We start with a table of 14 films that contain calcium. Its columns show the ionisation energy, electron affinity and minimum direct gap, each calculated with VASP 6.6.1 at the r2SCAN level. These calculations start from crystal structures that had been relaxed with another method, namely PBE.

| crystal | crystal structure | film | ionisation energy (eV) | electron affinity (eV) | minimum direct gap (eV) |
|---|---|---|---|---|---|
| CaF2(111) | – | 13 Å, F at the surface | 8.483 | 1.0 | 7.7 |
| SrCa2F6(110) | – | 10 Å, F at the surface | 8.290 | 1.0 | 7.3 |
| SrCa2Br2F4(110) | – | 10 Å, Br at the surface | 7.953 | 3.3 | 4.7 |
| Ca2BrF3(111) | – | 13 Å, Br at the surface | 7.909 | 3.2 | 4.7 |
| CaClF(11-20) | P6_3/mmc | 7.8 Å | 7.417 | 1.3 | 6.1 |
| KCaCO3F(11-20) | P-6m2 | 5.2 Å | 5.914 | 1.3 | 4.6 |
| CaMgS2(10-10) | R-3m | 6.7 Å | 5.289 | 3.0 | 2.3 |
| CaHF(110) | half-Heusler | 11.6 Å | 5.123 | 0.6 | 4.9 |
| CaMg2Bi2(11-20) | P-3m1 | 9.6 Å | 4.319 | 3.3 | 1.0 |
| CaZn2Sb2(10-11) | P-3m1 | 10.4 Å | 4.241 | 3.5 | 1.0 |
| CaGa2As2(11-20) | R-3m | 4.0 Å | 4.235 | 3.0 | 1.4 |
| CaO(110) | rock salt | 6.8 Å | 3.852 | 1.1 | 2.7 |
| CaHfTeO2(100) | I4mm | 7.6 Å | 3.104 | 1.7 | 1.7 |
| SrCaGe(100) | Pnma | 8.2 Å | 2.215 | 2.0 | 0.2 |

Of the crystals in the table, CaF2(111) has the largest minimum direct gap, at 7.7 eV, and SrCaGe(100) has the smallest, at 0.2 eV. In most cases, a crystal whose minimum direct gap is larger also has a higher ionisation energy. Not every pair follows this. The ionisation energy of CaO(110) (3.852 eV) is lower than that of CaMg2Bi2(11-20) (4.319 eV), even though CaO(110) has a larger minimum direct gap, 2.7 eV against 1.0 eV. If we pick out the 7 crystals that contain fluorine, their average minimum direct gap is 5.7 eV. For the others, it is 1.5 eV.